Crystals that contain iron compared by mean nearest-neighbour distance and net spin moment per atom

The table below lists the mean nearest-neighbour distance and net spin moment per atom of 9 crystals that contain iron. All values were calculated with revTPSS in VASP 6.6.1.

\begin{tabular}{lrr}
\hline
crystal & mean nearest-neighbour distance (Å) & net moment per atom (μB) \\
\hline
MnFe2Ni9 (P-3m1) & 2.461 & 1.2 \\
GaFe3 (Cu3Au type) & 2.548 & 1.8 \\
LaFeO3 (R3m) & 2.053 & 0.0 \\
FeNi (CsCl type) & 2.435 & 1.8 \\
FePt (CsCl type) & 2.614 & 1.7 \\
MnFe (CsCl type) & 2.405 & 1.6 \\
Fe2PBr (R-3m) & 2.332 & 0.5 \\
FeHO2 (C2/c) & 1.533 & 0.0 \\
BiFeO3 (R3m) & 1.988 & 0.0 \\
\hline
\end{tabular}

Crystals with a larger net spin moment per atom mostly have a larger mean nearest-neighbour distance as well. FeNi and FePt go against this. With 1.8 μB, FeNi has the larger net spin moment per atom (for FePt it is 1.7 μB), but the mean nearest-neighbour distance of FeNi, 2.435 Å, is smaller than that of FePt, 2.614 Å. The crystals that contain oxygen, 3 in all, have a mean net spin moment per atom of 0.0 μB, while the other crystals have a mean of 1.4 μB.